The values of density and volume per atom shown here for 12 crystals that contain titanium were obtained from calculations with LAK, run in VASP. The mean atomic mass in the table comes from the formula of each crystal rather than from the calculations.

| crystal | structure | mean atomic mass (u) | density (g/cm³) | volume per atom (Å³) |
|---|---|---|---|---|
| TiNbGe2 | Cmmm | 72 | 6.99 | 17.0 |
| TiPtSiGe | Pm | 86 | 8.72 | 16.4 |
| Ti4TaSiGe6 | P2 | 70 | 7.09 | 16.3 |
| Ti2TaPd3Ge3 | Amm2 | 90 | 9.24 | 16.3 |
| TiPtSi2 | Pmn2_1 | 75 | 7.96 | 15.6 |
| TiCoPt2Si4 | Pm | 76 | 8.58 | 14.7 |
| Ba2HfTiO6 | Amm2 | 60 | 7.00 | 14.2 |
| Ba2HfTiO6 | Fm-3m | 60 | 7.12 | 13.9 |
| TiAlMo2C2 | P6_3/mmc | 48 | 6.50 | 12.4 |
| ZrTiCN | R3m | 41 | 5.97 | 11.5 |
| TiVC2 | R-3m | 31 | 5.26 | 9.7 |
| TiO2 | fluorite | 27 | 4.68 | 9.4 |

Among these crystals, TiNbGe2 has the largest volume per atom, 17.0 Å³, and TiO2 has the smallest, 9.4 Å³. On the whole, mean atomic mass and volume per atom rise together in this table: where the mean atomic mass is higher, the volume per atom is mostly larger too.

The comparison of Ti2TaPd3Ge3 with TiNbGe2 runs against the tendency: the mean atomic mass of Ti2TaPd3Ge3 is higher (90 u against 72 u), whereas its volume per atom is smaller (16.3 Å³ against 17.0 Å³). Here, too, the tendency does not hold. For TiCoPt2Si4, the mean atomic mass is higher than for Ti4TaSiGe6 (76 u and 70 u), whereas the volume per atom is smaller (14.7 Å³ and 16.3 Å³). Separating the table into crystals that contain germanium and those that do not gives mean volumes per atom of 16.5 Å³ for the 4 in the first group and 12.7 Å³ for the rest.